**Calculated band gap and maximum atomic spin moment of crystals of three elements**

Each row holds one of 7 crystals of three elements, together with its band gap and maximum atomic spin moment. The values come from PBEsol calculations run in FLEUR. For the crystal structures, a prior relaxation with HSE06 was used.

```
crystal,band gap (eV),max. spin moment of an atom (μB)
VSnO4 (Cmmm),0.0,0.88
ZrNiO3 (R-3),1.0,1.58
RePbF6 (R-3m),1.3,1.74
BaReF6 (R-3m),1.6,1.75
MgVO2 (C2/m),0.2,2.12
CoSnO3 (R-3),0.0,2.58
MnCdTe2 (P-4m2),0.3,4.38
```

At the top end of the maximum atomic spin moment range stands MnCdTe2 with 4.38 μB. The bottom end is VSnO4 with 0.88 μB. No clear connection between band gap and maximum atomic spin moment can be seen in these data.